VASP was used with LAK to calculate the volumes per atom of the 12 crystals of space group Imm2 that contain nitrogen tabulated below. Mean atomic mass depends only on the formula, so it is listed as given rather than computed.

| crystal | mean atomic mass (u) | volume per atom (Å³) |
|---|---|---|
| Al3AsPN | 33 | 17.40 |
| AlGaInN3 | 42 | 12.65 |
| Al3WN2 | 49 | 11.44 |
| Ga2InN3 | 49 | 13.13 |
| Zr2NbCN2 | 53 | 12.22 |
| TiTaVN3 | 54 | 9.96 |
| TiVWN3 | 54 | 9.75 |
| TiTaNbN3 | 61 | 10.63 |
| TaNbN2 | 75 | 11.25 |
| Hf2NbCN2 | 82 | 11.81 |
| WMo3N2 | 83 | 12.45 |
| Ta3WN2 | 126 | 13.18 |

Sorting by mean atomic mass does not bring the values of volume per atom into any recognisable order. Splitting the table, the 3 crystals that contain titanium average 10.11 Å³ in volume per atom, and the remainder 12.84 Å³.